I calculated the outward shift of the neighbours, maximum shift of a host atom and maximum gap near the Fermi level of 10 titanium vacancies with PBEsol, using Quantum ESPRESSO, and put the results in the table below.

```
crystal      crystal structure                                                                 defect  mean outward shift of neighbours (Å)  max. shift of a host atom (Å)  max. gap near the Fermi level (eV)
BaTi2PbO6                 P4mm                                           Ti vacancy, cell of 29 atoms                                   0.2                            1.3                                0.87
ZrTi3O8                     Cm                             Ti vacancy (site 2 of 3), cell of 35 atoms                                   0.1                            0.6                                1.42
Ti2BrN2F                     –                      Ti vacancy (4-fold site), sheet, cell of 23 atoms                                   0.1                            1.0                                0.61
Ti4Pt4SiGe3               Amm2                             Ti vacancy (site 2 of 3), cell of 23 atoms                                   0.0                            0.0                                0.39
TiGeO4                   F-43m                                           Ti vacancy, cell of 23 atoms                                  −0.1                            0.1                                3.49
TiInF4                   P-43m                                           Ti vacancy, cell of 23 atoms                                   2.2                            2.2                                0.98
BaSrTi2O6                  R3m                             Ti vacancy (site 2 of 2), cell of 29 atoms                                   0.2                            0.4                                1.05
BaTiO3                    Amm2  Ti vacancy, −2.4% biaxial strain in the (001) plane, cell of 29 atoms                                   0.2                            0.3                                2.43
SrTiO3        cubic perovskite                                           Ti vacancy, cell of 34 atoms                                   0.1                            0.2                                2.33
Rb4TiSe4                 P-43m                                           Ti vacancy, cell of 35 atoms                                   0.7                            0.7                                2.16
```

The outward shift of the neighbours ranges from −0.1 Å for the Ti vacancy in TiGeO4 up to 2.2 Å for the Ti vacancy in TiInF4. I see a tendency for a larger outward shift of the neighbours to come with a larger maximum shift of a host atom, with a few entries that don't follow it. It doesn't hold for every pair. For the Ti vacancy in BaSrTi2O6 I get an outward shift of the neighbours of 0.2 Å and a maximum shift of a host atom of 0.4 Å, for the Ti vacancy in Ti2BrN2F an outward shift of the neighbours of 0.1 Å and a maximum shift of a host atom of 1.0 Å, so the Ti vacancy in BaSrTi2O6 has the larger outward shift of the neighbours but its maximum shift of a host atom is smaller. Averaged over the 6 crystals that contain oxygen, the outward shift of the neighbours is 0.1 Å. For the rest it is 0.8 Å.